Computed density of states near the Fermi level, volume per atom and formation energy for crystals of space group C2/m

For 6 crystals of space group C2/m, the table gives the density of states near the Fermi level, volume per atom and formation energy as calculated with PBEsol in Quantum ESPRESSO 7.5.

| crystal | DOS within 0.2 eV of the Fermi level (states/eV per atom) | volume per atom (Å³) | formation energy (eV/atom) |
|---|---|---|---|
| ZrTa2CrW2 | 0.501 | 16.9 | 0.15 |
| TaNb3P4 | 0.704 | 15.9 | -0.66 |
| Al4Cu5Ir | 0.358 | 13.6 | -0.24 |
| VP2 | 0.171 | 13.2 | -0.75 |
| ZrTi3N4 | 0.400 | 10.0 | -1.92 |
| AlCo2CuO4 | 0.318 | 9.8 | -1.09 |

The data show a broad trend in which the volume per atom is larger where the formation energy is higher. Compared with TaNb3P4, Al4Cu5Ir has a higher formation energy (-0.24 eV/atom against -0.66 eV/atom) but a smaller volume per atom (13.6 Å³ against 15.9 Å³), contrary to the trend. The largest volume per atom belongs to ZrTa2CrW2, with 16.9 Å³. At the other end, the volume per atom of AlCo2CuO4 is smallest, with 9.8 Å³.